**A table of lattice parameter a and density for crystals of space group P4/mmm**

Using the unnamed code, the lattice parameter a and density of 17 crystals of space group P4/mmm were calculated with PBEsol+U. The results are set out in the table below. The mean atomic mass comes straight from the formula. It is not an output of the calculations.

```
crystal    a (Å)  mean atomic mass (u)  density (g/cm³)
Ca2TiSnO6  3.944                  34.3              4.7
KLaTi2O6   3.893                  37.0              5.2
Sr2TiSnO6  3.987                  43.8              5.8
La2ScFeO6  3.934                  47.5              6.6
HfTiO4     3.485                  48.4              8.1
Ba2ZrTiO6  4.097                  51.0              6.2
KLaSn2O6   4.045                  51.1              6.4
Ba2TiSnO6  4.057                  53.7              6.7
Ba2ZrSnO6  4.163                  58.1              6.7
Ba2HfTiO6  4.085                  59.7              7.3
ScFeBi2O6  3.952                  61.5              8.5
Ba2TiPbO6  4.139                  62.6              7.4
Ba2ZrHfO6  4.169                  64.0              7.3
TiSnPb2O6  4.010                  67.7              8.8
VPb2BiO6   4.158                  77.0              9.1
NbPb2BiO6  4.217                  81.2              9.0
TaPb2BiO6  4.210                  90.0             10.0
```

A rough rule holds in this set. A higher density tends to come with a higher mean atomic mass. Treat it as a tendency only. Not every pair follows the trend. For HfTiO4 the density is 8.1 g/cm³ and the mean atomic mass is 48.4 u. For Ba2ZrSnO6 they are 6.7 g/cm³ and 58.1 u. So HfTiO4 has the higher density, but its mean atomic mass is lower. The lower density of Ba2ZrSnO6 comes from roomier packing alone. Its volume per atom is 14.31 Å³, against 9.98 Å³ for HfTiO4. This outweighs its heavier atoms.